### How crystals of space group C2/c compare: band gaps

Here are 9 crystals of space group C2/c with their band gaps. None of these numbers were measured. They come from HSE06@PBE calculations run in GPAW. These calculations start from structures that were already relaxed with PBEsol. One column needs no calculation. The mean atomic mass comes straight from the formula.

| crystal | band gap (eV) | mean atomic mass (u) |
|---|---|---|
| HfSiO4 | 6.070 | 45 |
| LiTaGeO5 | 5.782 | 43 |
| CdSe2O5 | 4.550 | 44 |
| SbO2 | 3.301 | 51 |
| Pb2TeO5 | 3.183 | 78 |
| AlAuO3 | 2.964 | 54 |
| SbS2 | 0.930 | 62 |
| Pb2TeS5 | 0.891 | 88 |
| Pb2TeSe5 | 0.554 | 117 |

Sort the crystals by mean atomic mass, and the band gap mostly falls as you go. HfSiO4 and LiTaGeO5 go against the trend. The mean atomic mass is 45 u for HfSiO4 and 43 u for LiTaGeO5. But the band gap is 6.070 eV for HfSiO4 and 5.782 eV for LiTaGeO5, so it is larger for HfSiO4.